# Exercise: maximum shift of a host atom and outward shift of the neighbours for a set of point defects in crystals that contain hydrogen

In the table, 18 point defects in crystals that contain hydrogen appear with their maximum shift of a host atom and outward shift of the neighbours. Each value was calculated with PBEsol in VASP 6.6.1.

```
crystal,crystal structure,defect,max. shift of a host atom (Å),mean outward shift of neighbours (Å)
CdGeH2O4,Pm,"Cd vacancy, cell of 31 atoms",0.34,-0.08
CeY2H9,P-3m1,"Y vacancy, cell of 35 atoms",0.31,0.09
K2PdH4,I4/mmm,"Pd vacancy, cell of 34 atoms",1.61,0.72
BaTlSiH,P3m1,"H vacancy, cell of 35 atoms",0.14,-0.14
Ca3SnH2,Cmcm,"Sn vacancy, cell of 23 atoms",0.15,0.03
InBiH6,P4/mmm,"Bi vacancy, cell of 31 atoms",0.22,0.17
LiHS,Pmc2_1,"S vacancy (site 2 of 2), cell of 23 atoms",1.57,-1.57
LaCeH4,R-3m,"Ce-on-La antisite, cell of 24 atoms",0.06,-0.05
Sr2MgH6,P-3m1,"Sr vacancy, cell of 26 atoms",0.32,0.21
CaH2,Pnma,"H vacancy (11-fold site), cell of 23 atoms",0.05,0.01
TiNbH4,R-3m,"Nb-on-Ti antisite, cell of 24 atoms",0.04,0.03
Cu4HN,P-42m,"N vacancy, +1.2% biaxial strain in the (001) plane, cell of 23 atoms",0.30,-0.30
MnH2O2,–,"O vacancy, sheet, cell of 34 atoms",1.21,-1.21
Si3H,–,"Si vacancy (site 3 of 3), sheet, cell of 31 atoms",1.16,-0.42
LaH2,fluorite,"La vacancy, cell of 47 atoms",0.30,0.30
SrGa2H2,P-3m1,"Ga vacancy, cell of 39 atoms",0.45,0.45
TiH,rock salt,"Ti vacancy, cell of 53 atoms",0.09,0.09
CsKMnH6,F-43m,"K vacancy, cell of 35 atoms",0.42,0.42
```

Knowing the maximum shift of a host atom of a crystal in this set did not tell us much about its outward shift of the neighbours.